Table of band gaps for crystals of four elements

For 11 crystals of four elements, the table gives the band gaps as calculated with PBEsol. The calculations were run in Quantum ESPRESSO. No calculation is involved in the mean atomic mass, which is obtained from the formula.

| crystal | structure | band gap (eV) | mean atomic mass (u) |
|---|---|---|---|
| Zr2TiNbN4 | P4/mmm | 0.000 | 47.4 |
| Rb2InCuF6 | Fm-3m | 0.000 | 46.3 |
| ScZrHf2N | Cmcm | 0.000 | 101.4 |
| SrCa3Zn2As4 | Amm2 | 0.217 | 63.8 |
| MgZnHg2Se4 | I-42m | 0.261 | 100.8 |
| CaPb3Se2S2 | R-3m | 0.614 | 110.5 |
| KAgH2O2 | Pma2 | 1.199 | 30.2 |
| Y2GaIn2N5 | R-3m | 1.238 | 54.7 |
| TaNbAg2O6 | Amm2 | 1.373 | 58.6 |
| Li6HS2I | C2 | 2.932 | 23.4 |
| Ba3LaTa3O12 | R3m | 3.251 | 67.7 |

For these crystals, the band gap does not follow the mean atomic mass in any clear way. Among the crystals, 3 contain oxygen. Their mean band gap is 1.941 eV, compared with 0.658 eV for the remaining ones.

Band gaps calculated with PBEsol are usually smaller than measured ones.